## Crystals with the Heusler structure and their computed lattice parameter a, Fermi velocity and density of states near the Fermi level

We calculated lattice parameter a, Fermi velocity and density of states near the Fermi level for 12 crystals with the Heusler structure. The method was SCAN, and the program was VASP 6.6.1. Unlike the other columns, the mean atomic mass follows from the formula and was not calculated.

\begin{tabular}{lrrrr}
\hline
crystal & a (Å) & mean Fermi velocity (×10⁵ m/s) & DOS within 0.2 eV of the Fermi level (states/eV per atom) & mean atomic mass (u) \\
\hline
TiRe2Mo & 6.19 & 4.536 & 0.289 & 129.1 \\
LiZrPt2 & 6.33 & 8.668 & 0.412 & 122.1 \\
Mg2CdAu & 6.61 & 13.511 & 0.259 & 89.5 \\
Ti2MnOs & 6.04 & 4.969 & 0.531 & 85.2 \\
AlGaRu2 & 5.94 & 5.402 & 0.771 & 74.7 \\
Mg2CdAg & 6.69 & 13.392 & 0.251 & 67.2 \\
Mg2CdCu & 6.53 & 12.831 & 0.262 & 56.1 \\
Al2NiRh & 5.83 & 5.063 & 0.576 & 53.9 \\
AlGaCo2 & 5.64 & 2.809 & 0.475 & 53.6 \\
Li2CuSb & 6.26 & 6.962 & 0.314 & 49.8 \\
LiAl2Pd & 6.03 & 11.184 & 0.213 & 41.8 \\
AlFe2Si & 5.54 & 3.491 & 0.659 & 41.7 \\
\hline
\end{tabular}

For the Fermi velocity, AlGaCo2 marks the low end of the table and Mg2CdAu the high end. The lattice parameter a and the Fermi velocity tend to rise together. The tendency does not hold for TiRe2Mo and AlGaRu2. TiRe2Mo has a larger lattice parameter a (6.19 Å vs. 5.94 Å). Its Fermi velocity is nonetheless lower (4.536 ×10⁵ m/s vs. 5.402 ×10⁵ m/s). Ti2MnOs and LiAl2Pd have nearly the same lattice parameter a, 6.04 Å and 6.03 Å. Their Fermi velocity differs clearly: 4.969 ×10⁵ m/s against 11.184 ×10⁵ m/s. For the 3 crystals that contain cadmium, the mean Fermi velocity is 13.245 ×10⁵ m/s. For the rest it is 5.898 ×10⁵ m/s.